## Change in volume per atom, distance to the site's neighbours and gap between filled and empty levels of point defects in crystals that contain sulfur

We calculated the change in volume per atom, distance to the site's neighbours and gap between filled and empty levels for 11 point defects in crystals that contain sulfur, using HSE06+D3(BJ) in the unnamed code, and collected the results in the table that follows.

| crystal | crystal structure | defect | change in volume (%) | mean distance to neighbours (Å) | gap between filled and empty levels (eV) |
|---|---|---|---|---|---|
| S | P3_221 | Co-doped, cell of 27 atoms | −1.99 | 2.24 | 1.9 |
| Hf2PtS6 | P-3m1 | I-doped, cell of 36 atoms | 1.73 | 2.89 | 0.0 |
| SiS2 | P2_1/c | 25% In | 2.56 | 2.48 | 1.0 |
| HfS3 | P2_1/m | Ge-doped, cell of 32 atoms | 0.79 | 2.78 | 0.6 |
| SnS2 | R-3m | Zr-doped, cell of 36 atoms | 0.14 | 2.56 | 1.5 |
| Zn2In2S5 | R3m | Cd-doped, cell of 36 atoms | 1.06 | 2.49 | 1.2 |
| Bi3Te2S | P-3m1 | Sb-doped, cell of 36 atoms | −0.39 | 3.05 | 0.1 |
| GeS2 | P4_2/nmc | Si-doped, cell of 24 atoms | −0.72 | 2.14 | 2.4 |
| NbS3 | P-1 | Ta-doped, cell of 32 atoms | −0.08 | 2.52 | 1.0 |
| TiS2 | CdI2 type | Se-doped, cell of 27 atoms | 0.96 | 2.52 | 0.4 |
| HfS2 | CdI2 type | Se-doped, cell of 27 atoms | 0.76 | 2.65 | 1.5 |

On the whole, the larger the distance to the site's neighbours, the smaller the gap between filled and empty levels, as a rule rather than without fail. An exception is Zr-doped SnS2: its distance to the site's neighbours is larger than that of SiS2 with 25% In (2.56 Å against 2.48 Å), yet its gap between filled and empty levels is larger (1.5 eV against 1.0 eV). Of all the crystals here, the gap between filled and empty levels is largest for Si-doped GeS2 (2.4 eV) and smallest for I-doped Hf2PtS6 (0.0 eV).